Density, volume per atom and formation energy of crystals that contain zinc

Here are the density, volume per atom and formation energy of 15 crystals that contain zinc, as obtained from MACE-MPA-0 calculations with MACE. The mean atomic mass is not a calculated result. It follows directly from the chemical formula.

| crystal | structure | density (g/cm³) | volume per atom (Å³) | mean atomic mass (u) | formation energy (eV/atom) |
|---|---|---|---|---|---|
| ZnSnAsP | R3m | 4.8 | 24.909 | 72.50 | -0.17 |
| ZnCu2SiO4 | P-3m1 | 5.4 | 10.883 | 35.57 | -1.20 |
| Mg5ZnO6 | Cm | 3.5 | 11.338 | 23.57 | -2.58 |
| Zn6TeSeS4 | R3 | 4.5 | 22.256 | 60.59 | -0.71 |
| ZnAl2FeNi2 | Pm | 6.7 | 12.048 | 48.76 | -0.40 |
| Mg2Zn2AgAu | P-6m2 | 7.6 | 17.638 | 80.70 | -0.26 |
| Mg2Zn2SeS3 | Amm2 | 3.3 | 22.588 | 44.32 | -1.06 |
| CaZnS2 | Pmmn | 3.5 | 19.976 | 42.39 | -1.28 |
| Zn3CdSn2O8 | Imm2 | 6.3 | 12.739 | 48.14 | -1.61 |
| Li4Zn4AsP3 | P-43m | 3.9 | 16.341 | 38.09 | -0.54 |
| ZnSnO2 | I4mm | 5.5 | 16.409 | 54.02 | -1.42 |
| GdZn3 | Pmmm | 7.3 | 20.002 | 88.35 | -0.20 |
| MgZn2HgSe2S2 | Ima2 | 4.9 | 24.422 | 72.21 | -0.72 |
| ZnPdO2 | R-3m | 6.9 | 12.194 | 50.95 | -0.84 |
| MgZnGe2O4 | Cmmm | 5.0 | 12.392 | 37.37 | -1.34 |

The formation energy ranges from -2.58 eV/atom for Mg5ZnO6 up to -0.17 eV/atom for ZnSnAsP. There is a tendency for the formation energy to be higher where the mean atomic mass is higher. The trend breaks for ZnSnO2 and Li4Zn4AsP3. Although ZnSnO2 has the higher mean atomic mass of the two (54.02 u and 38.09 u), its formation energy is lower, at -1.42 eV/atom against -0.54 eV/atom. Split the table into the 6 crystals that contain oxygen and the others: the mean formation energy is -1.50 eV/atom for the first group and -0.59 eV/atom for the second.